Calculations with VASP 6.6.1 at the r2SCAN level have now been completed for 18 crystals of space group Ama2, and the table gives their formation energy, effective hole mass and volume per atom. As for the mean atomic mass, it is given by the formula rather than computed.

| crystal | formation energy (eV/atom) | mean atomic mass (u) | hole mass (mₑ) | volume per atom (Å³) |
|---|---|---|---|---|
| Cu2HgSiTe4 | −0.12 | 108 | 0.140 | 28.12 |
| CdCu2SiTe4 | −0.21 | 97 | 0.198 | 28.12 |
| Ag2GePbSe4 | −0.35 | 101 | 0.681 | 25.73 |
| Ga4TeSeS2 | −0.43 | 69 | 0.508 | 24.02 |
| CdAg2SnS4 | −0.45 | 72 | 0.316 | 24.60 |
| Al2Ga2SbAs2P | −0.45 | 62 | 0.201 | 23.63 |
| Zn2AlCuTe4 | −0.48 | 91 | 0.270 | 28.02 |
| Ga2HgS4 | −0.62 | 67 | 0.519 | 22.97 |
| MgAg2SnS4 | −0.66 | 61 | 0.462 | 23.86 |
| In2CdS4 | −0.75 | 67 | 0.619 | 26.25 |
| Zn2GaAgS4 | −0.76 | 55 | 0.531 | 20.61 |
| Ga2CdS4 | −0.79 | 54 | 0.605 | 22.94 |
| GaInCdS4 | −0.80 | 61 | 0.694 | 24.81 |
| ZnIn2S4 | −0.81 | 60 | 0.635 | 24.21 |
| Ag2GePbO4 | −1.06 | 70 | 2.496 | 15.06 |
| CsAg2Br2Cl | −1.11 | 91 | 1.516 | 33.43 |
| Mg2AlAgS4 | −1.26 | 39 | 0.821 | 21.95 |
| La2YNbO7 | −3.67 | 52 | 1.708 | 14.27 |

The largest volume per atom in the table belongs to CsAg2Br2Cl, at 33.43 Å³, and the smallest to La2YNbO7, at 14.27 Å³. As a rule, a larger volume per atom goes along with a higher mean atomic mass in this table. Against this trend, ZnIn2S4 has a larger volume per atom than Ag2GePbO4 (24.21 Å³ and 15.06 Å³), but its mean atomic mass of 60 u is lower than the 70 u of Ag2GePbO4. Averaged over the 3 crystals that contain copper, the volume per atom is 28.09 Å³, compared with 23.22 Å³ for all others.